**Crystals that contain gallium: volume per atom, formation energy, density and effective hole mass**

This table covers 8 crystals that contain gallium. The columns give volume per atom, formation energy, density and effective hole mass, calculated with r2SCAN+D3(BJ)-ATM in the unnamed code.

| crystal | structure | volume per atom (Å³) | formation energy (eV/atom) | density (g/cm³) | hole mass (mₑ) |
|---|---|---|---|---|---|
| Zn3Ga3Sb2AsS3 | Cm | 23.045 | -0.56 | 4.9 | 0.17 |
| Zn3Ga3SbAs2S3 | Cm | 22.011 | -0.63 | 4.9 | 0.19 |
| Ga3InTe2Se2 | P3m1 | 28.829 | -0.49 | 5.3 | 0.33 |
| Ga4Te2SeS | Cm | 27.009 | -0.56 | 5.0 | 0.35 |
| SrAlGaSe4 | P4/nbm | 26.563 | -1.35 | 4.5 | 0.73 |
| Sc3Al3GaIn4BN12 | P3 | 12.502 | -0.95 | 5.1 | 0.76 |
| YAlGaN3 | Cc | 12.710 | -1.36 | 5.0 | 1.23 |
| LaGaO3 | R-3c | 11.715 | -3.01 | 7.3 | 1.30 |

Ga3InTe2Se2 has the highest formation energy in the table, -0.49 eV/atom. The lowest formation energy belongs to LaGaO3, with -3.01 eV/atom. A larger effective hole mass mostly goes with a lower formation energy. Ga3InTe2Se2 does not follow this. Its effective hole mass is larger than that of Zn3Ga3Sb2AsS3, 0.33 mₑ against 0.17 mₑ. Yet its formation energy is higher: -0.49 eV/atom against -0.56 eV/atom. The crystals that contain sulfur number 3. Their formation energy is -0.58 eV/atom on average, against -1.43 eV/atom for the others.